## Table of effective electron mass and band gap for crystals of three elements

Listed below are the effective electron mass and band gap of 6 crystals of three elements, each computed at the r2SCAN level with Quantum ESPRESSO 7.5. These calculations were performed on structures previously relaxed with PBE.

```
crystal                    electron mass (mₑ)  band gap (eV)
RbAu3S2 (C2/m)                           0.36            1.6
RbVBr3 (P6_3/mmc)                        1.78            1.8
LiNbS3 (R3c)                             0.64            1.0
LiIO3 (P6_3)                             0.90            4.0
CaZrO3 (cubic perovskite)                0.53            3.9
TiSiS4 (P2)                              1.04            1.3
```

The data gave no indication that the effective electron mass and the band gap were related.